The formation energy, lattice parameter a and density of the 12 crystals of space group P3m1 in the following table are calculated values, obtained with PBE+D3(BJ) as implemented in GPAW 26.7.0. The column of mean atomic masses is taken from the formulas and does not come from the calculations.

\begin{tabular}{lrrrr}
\hline
crystal & formation energy (eV/atom) & mean atomic mass (u) & a (Å) & density (g/cm³) \\
\hline
Bi8PSe3 & -0.081 & 161.6 & 4.1147 & 9.22 \\
W2Te3Se & -0.184 & 138.2 & 3.4347 & 10.01 \\
Pt3Te2Se3S & -0.352 & 123.3 & 3.8439 & 9.89 \\
NbWTe2SeS & -0.550 & 107.2 & 3.4225 & 8.15 \\
Ta2NbWSe8 & -0.750 & 105.9 & 3.3825 & 8.39 \\
PtPBr & -0.289 & 102.0 & 3.5093 & 8.08 \\
GaTlSeS & -0.374 & 96.3 & 3.8674 & 6.20 \\
GaIn2Sb2P & -0.088 & 95.6 & 4.3643 & 5.38 \\
Nb3WTeSe7 & -0.710 & 95.2 & 3.4000 & 7.41 \\
W3MoSe5S3 & -0.726 & 94.9 & 3.2292 & 8.36 \\
MgZnTe2 & -0.574 & 86.2 & 4.3916 & 4.71 \\
Nb2Mo2Se7S & -0.792 & 80.2 & 3.3329 & 6.64 \\
\hline
\end{tabular}

In general, a higher mean atomic mass goes along with a higher density in this set. GaTlSeS and W3MoSe5S3 go against this: GaTlSeS has the higher mean atomic mass of the two (96.3 u against 94.9 u), yet its density is lower (6.20 g/cm³ against 8.36 g/cm³). The atoms of GaTlSeS take up more room than those of W3MoSe5S3, 25.8 Å³ per atom compared with 18.9 Å³, and this is why GaTlSeS is the less dense crystal although its atoms are heavier. Density is simply mean atomic mass divided by volume per atom.